**Summary: mean nearest-neighbour distance, band gap and density of crystals that contain scandium**

Using GPAW 26.7.0 with WC, I calculated the mean nearest-neighbour distance, band gap and density of 17 crystals that contain scandium, and these are the values. Only the mean atomic mass is not a calculated quantity here, since it follows from the formula.

| crystal | structure | mean nearest-neighbour distance (Å) | band gap (eV) | density (g/cm³) | mean atomic mass (u) |
|---|---|---|---|---|---|
| ScN | zinc blende | 2.0953 | 2.35 | 3.46 | 29.5 |
| LaScO3 | P-6m2 | 2.2091 | 1.51 | 4.20 | 46.4 |
| Sc3AgAs2Se2 | P-4m2 | 2.5860 | 1.00 | 4.23 | 68.8 |
| ScAlN2 | R-3m | 2.1121 | 0.71 | 4.25 | 25.0 |
| ScInPN | P3m1 | 2.2528 | 0.59 | 4.45 | 51.2 |
| ScAlGa2N4 | P3m1 | 1.9587 | 2.44 | 4.60 | 33.4 |
| YSc2N3 | Immm | 2.2545 | 0.00 | 5.00 | 36.8 |
| YSc2N3 | P-3m1 | 2.2844 | 0.00 | 5.03 | 36.8 |
| ScNiP | half-Heusler | 2.4345 | 0.59 | 5.03 | 44.9 |
| ScGaO3 | R3c | 1.9840 | 3.75 | 5.04 | 32.5 |
| Sc3InN | Pm-3m | 2.3902 | 0.00 | 5.09 | 52.7 |
| Sc5InN6 | P2/m | 2.2238 | 0.47 | 5.15 | 35.3 |
| ScSe | rock salt | 2.7003 | 0.00 | 5.23 | 62.0 |
| ScGa3O6 | R3 | 1.9718 | 3.17 | 5.62 | 35.0 |
| ScPdP | half-Heusler | 2.5709 | 0.61 | 5.79 | 60.8 |
| ScGa2InO6 | R3 | 2.0150 | 2.73 | 5.96 | 39.5 |
| ScPdAs | half-Heusler | 2.6263 | 0.49 | 6.74 | 75.4 |

For the 4 crystals that contain gallium, the band gap averages 3.02 eV, while the others average 0.64 eV. The band gap and the mean nearest-neighbour distance tend to run against each other: a larger band gap mostly comes with a smaller mean nearest-neighbour distance. This does not hold for Sc3AgAs2Se2 and Sc5InN6. With 1.00 eV against 0.47 eV, Sc3AgAs2Se2 has the larger band gap, yet its mean nearest-neighbour distance is larger: 2.5860 Å against 2.2238 Å. I also see the tendency broken for ScPdP against YSc2N3 (Immm). With 0.61 eV, ScPdP has a larger band gap than YSc2N3 (Immm) (0.00 eV), while its mean nearest-neighbour distance (2.5709 Å) is larger than that of YSc2N3 (Immm) (2.2545 Å).